### The maximum gap near the Fermi level and change in volume per atom of selenium-doped crystals that contain sulfur as calculated

This table holds calculated maximum gap near the Fermi level and change in volume per atom for 8 selenium-doped crystals that contain sulfur. I ran the calculations in the unnamed plane-wave code at the r2SCAN level.

| crystal | crystal structure | defect | max. gap near the Fermi level (eV) | change in volume (%) |
|---|---|---|---|---|
| SnS2 | Fd-3m | Se-doped, cell of 24 atoms | 1.214 | -1.109 |
| Sc2S3 | Fddd | Se-doped, cell of 40 atoms | 1.342 | 0.537 |
| RuS2 | Pa-3 | Se-doped, cell of 48 atoms | 0.852 | 0.549 |
| ZnCd5S6 | P3m1 | Se-doped, cell of 36 atoms | 1.608 | 0.749 |
| CaCu2S2 | P-3m1 | Se-doped, cell of 45 atoms | 1.590 | 0.807 |
| Mg2Zn3S5 | R3m | Se-doped, cell of 30 atoms | 2.886 | 0.989 |
| MgS | rock salt | Se-doped, cell of 32 atoms | 3.358 | 1.012 |
| Cu2ZnSnS4 | I-42m | Se-doped, cell of 32 atoms | 0.417 | 2.308 |

No crystal here has a maximum gap near the Fermi level above that of Se-doped MgS (3.358 eV) or below that of Se-doped Cu2ZnSnS4 (0.417 eV). Knowing the maximum gap near the Fermi level of a crystal in this table tells little about its change in volume per atom.